We start from a table of 13 point defects in crystals that contain selenium. The columns give the distance to the site's neighbours and change in volume per atom, which were obtained from SevenNet-l3i5+D3(BJ) calculations run in SevenNet 0.13.0.

```
crystal     crystal structure                                                                defect  mean distance to neighbours (Å)  change in volume (%)
Hf2TeSeS2                  Pm                                            In-doped, cell of 24 atoms                             2.79                 0.709
In2SeS                  P-6m2                                                                 25% P                             2.52                -0.709
W2Se3S                   P3m1                                            Br-doped, cell of 24 atoms                             2.58                 0.859
ZrHf3Se5S3               P3m1                                            Ta-doped, cell of 36 atoms                             2.55                -1.413
SiSe2                    Ibam                                                              4.17% Cl                             2.26                 1.418
Mo2TeSe3                 Pmm2                                                              16.7% As                             2.55                -1.223
Sn4Se5S3                   Pm                                            Bi-doped, cell of 24 atoms                             2.86                 1.855
Cu2HgSiSe4                I-4                                            Ge-doped, cell of 32 atoms                             2.42                 0.754
GaIn3TeSe3               P3m1                                                              16.7% Si                             2.52                -3.938
MgCdSe2                P6_3mc                                                              6.25% Br                             2.81                 1.025
Ga2TeSe                P6_3mc                                            As-doped, cell of 32 atoms                             2.45                -0.518
ZnCdSeS                   R3m                                             B-doped, cell of 32 atoms                             1.97                 0.669
SnSeS                  P6_3mc  Sb-doped, +1.6% biaxial strain in the (0001) plane, cell of 24 atoms                             2.53                -1.388
```

If we sort by change in volume per atom, Bi-doped Sn4Se5S3 comes out on top with 1.855 % and GaIn3TeSe3 with 16.7% Si ends up last with -3.938 %. There is no obvious tendency linking distance to the site's neighbours and change in volume per atom among these crystals. A useful pair to look at is Ta-doped ZrHf3Se5S3 and GaIn3TeSe3 with 16.7% Si. With a distance to the site's neighbours of 2.55 Å and 2.52 Å they are close, yet the change in volume per atom is -1.413 % for Ta-doped ZrHf3Se5S3 and -3.938 % for GaIn3TeSe3 with 16.7% Si. Among the crystals, 4 contain tellurium. Their change in volume per atom averages -1.243 %, and that of the other crystals averages 0.341 %.